Using GPAW 26.7.0, we computed the surface energy and work function of 17 films that contain arsenic at the PBEsol level. The results are listed in the table.

| crystal | crystal structure | film | surface energy (J/m²) | work function (eV) |
|---|---|---|---|---|
| NbAs(100) | I4_1md | 6.9 Å | 2.49 | 4.63 |
| Nb2AsP(010) | Pc | 9.6 Å | 2.19 | 4.02 |
| MnAs(100) | Pnma | 5.4 Å | 2.08 | 4.70 |
| TiAs(11-20) | NiAs type | 5.4 Å | 1.70 | 4.25 |
| IrAs2(010) | P2_1/c | 9.1 Å | 1.59 | 4.95 |
| TaAs2(110) | C2/m | 6.2 Å | 1.56 | 4.97 |
| CoAs2(010) | P2_1/c | 8.7 Å | 1.51 | 4.96 |
| SrFe2As2(101) | I4/mmm | 11.1 Å | 1.22 | 4.32 |
| NiAs(11-20) | NiAs type | 7.2 Å | 1.16 | 4.99 |
| RhAs2(001) | P2_1/c | 5.6 Å | 1.14 | 4.77 |
| Pd2As(10-10) | P-62m | 5.8 Å | 1.11 | 4.78 |
| AlGa4As5(100) | I-4 | 4.5 Å | 1.09 | 4.63 |
| AsP(11-20) | R3m | 21.8 Å | 0.81 | 4.86 |
| YAs(001) | rock salt | 5.8 Å | 0.77 | 3.84 |
| BaCu2As2(101) | I4/mmm | 7.9 Å | 0.66 | 4.36 |
| LiAuAsCl(010) | Pmmn | 11.9 Å | 0.49 | 4.84 |
| Cu2AsBr(11-20) | P3m1 | 3.5 Å | 0.30 | 4.92 |

The largest work function in the table belongs to NiAs(11-20) (4.99 eV) and the smallest work function to YAs(001) (3.84 eV). Within this set, the surface energy and the work function show no clear relation to each other.